# Table of effective hole mass, band gap and density: crystals of four elements

The table below lists the effective hole mass, band gap and density of 8 crystals of four elements, calculated at the r2SCAN level with the unnamed code.

```
crystal,structure,hole mass (mₑ),band gap (eV),density (g/cm³)
ThPbI5Br,Cc,0.591,2.83,5.3
La2ScAlO6,C2/m,1.485,4.48,6.1
La2ScGaO6,C2/m,1.258,4.55,6.5
Cd2SiSnP4,I-4,0.318,1.58,4.4
Zn2Sn2SbP3,C2,0.134,0.66,4.9
Sc2ZrPbO6,R32,3.004,2.83,6.3
Cs2BiSbO4,C2,3.770,2.66,5.6
SrSc2TiO6,P4/mmm,0.777,0.32,4.3
```

There is a general tendency for the density to be higher where the band gap is larger. ThPbI5Br and Cs2BiSbO4 are an exception: the band gap of ThPbI5Br is larger (2.83 eV against 2.66 eV), but its density of 5.3 g/cm³ is lower than that of Cs2BiSbO4 (5.6 g/cm³). Of the crystals listed, La2ScGaO6 has the highest density (6.5 g/cm³) and SrSc2TiO6 the lowest (4.3 g/cm³). For the 5 entries that contain oxygen, the mean density is 5.8 g/cm³. The remaining entries have a mean of 4.9 g/cm³.